For 16 crystals that contain gadolinium, net spin moment per atom and density were calculated with PBEsol, using VASP 6.6.1.

| crystal | net moment per atom (μB) | density (g/cm³) |
|---|---|---|
| GdY (WC type) | 3.8 | 6.574 |
| GdGa (R-3m) | 3.6 | 7.633 |
| Gd2CF2 (P-3m1) | 2.8 | 8.011 |
| Gd2BiO2 (I4/mmm) | 2.8 | 9.117 |
| GdMgFe4 (F-43m) | 2.4 | 7.825 |
| GdAuSn (half-Heusler) | 2.3 | 10.521 |
| GdNiSb (half-Heusler) | 2.3 | 8.928 |
| GdYTe2 (P-6m2) | 2.1 | 7.238 |
| LiGdO2 (I4_1/amd) | 1.8 | 6.143 |
| GdCl3 (P6_3/m) | 1.8 | 4.665 |
| Gd2Mo2O7 (Fd-3m) | 1.6 | 7.539 |
| Gd2AlGaO6 (R3) | 1.4 | 7.126 |
| GdAlO3 (R-3c) | 1.4 | 7.538 |
| GdMn2 (cubic Laves) | 0.8 | 9.704 |
| GdGa3O6 (R3) | 0.7 | 7.136 |
| Gd2SeO (R-3m) | 0.0 | 9.118 |

Between the net spin moment per atom and the density of these crystals no clear connection appears. GdAuSn has the highest density in the table, 10.521 g/cm³, and GdCl3 the lowest, 4.665 g/cm³.